Table 1 lists the volume per atom and density of 8 crystals of three elements. I calculated all values with CHGNet 0.3.0 in the chgnet package.

```
crystal,volume per atom (Å³),density (g/cm³)
Cd3Se2S (Imm2),28.675,5.089
LaCrGe3 (P6_3/mmc),19.165,7.084
Zr3SiO8 (P2/m),11.907,4.994
PbTiO3 (I4/mcm),12.538,8.028
WSnO5 (I4mm),19.052,4.763
GaIn3Sb4 (P-43m),34.931,5.355
Pb2TeS (P4/nmm),31.958,7.457
Hf2S3O (P2_1),19.084,6.804
```

At 8.028 g/cm³, the density of PbTiO3 is the highest in the table. The lowest density, 4.763 g/cm³, belongs to WSnO5. The density and the volume per atom show no consistent relation across these crystals. I obtained densities from the relation ρ = 1.6605 × m/V, where m is the mean atomic mass in u, V is the volume per atom in Å³, and ρ is in g/cm³. With densities of 5.089 g/cm³ and 4.994 g/cm³, Cd3Se2S and Zr3SiO8 are almost alike in this respect. Their volumes per atom, however, are distinctly different: 28.675 Å³ and 11.907 Å³.